**Crystals that contain germanium: minimum direct gap and lattice thermal conductivity at 300 K**

I ran r2SCAN calculations in VASP 6.6.1 on 11 crystals that contain germanium, and the table below collects their minimum direct gap and lattice thermal conductivity at 300 K.

| crystal | minimum direct gap (eV) | lattice thermal conductivity at 300 K (W/(m K)) |
|---|---|---|
| HfGeO4 (I4_1/a) | 5.06 | 12.2 |
| Si3GeO8 (C2/m) | 4.82 | 46.1 |
| ZrGeO4 (I4_1/a) | 4.67 | 12.8 |
| Sr6GeO8 (Fm-3m) | 2.25 | 4.6 |
| Si7Ge (R3m) | 1.65 | 75.8 |
| Si9Ge (I-4) | 1.50 | 56.4 |
| NbRhGe (half-Heusler) | 1.29 | 34.8 |
| Si7Ge (Pmm2) | 0.88 | 65.3 |
| Si7Ge (I-42m) | 0.88 | 61.6 |
| Si7Ge (Amm2) | 0.85 | 74.2 |
| Si2Ge (I4_1/amd) | 0.66 | 71.8 |

I find the highest lattice thermal conductivity at 300 K for Si7Ge (R3m) (75.8 W/(m K)) and the lowest for Sr6GeO8 (4.6 W/(m K)). Where the minimum direct gap is larger, the lattice thermal conductivity at 300 K is usually lower. Compare Si7Ge (R3m) with Si7Ge (I-42m): Si7Ge (R3m) has the larger minimum direct gap (1.65 eV versus 0.88 eV), but a lattice thermal conductivity at 300 K (75.8 W/(m K)) that is higher than that of Si7Ge (I-42m) (61.6 W/(m K)).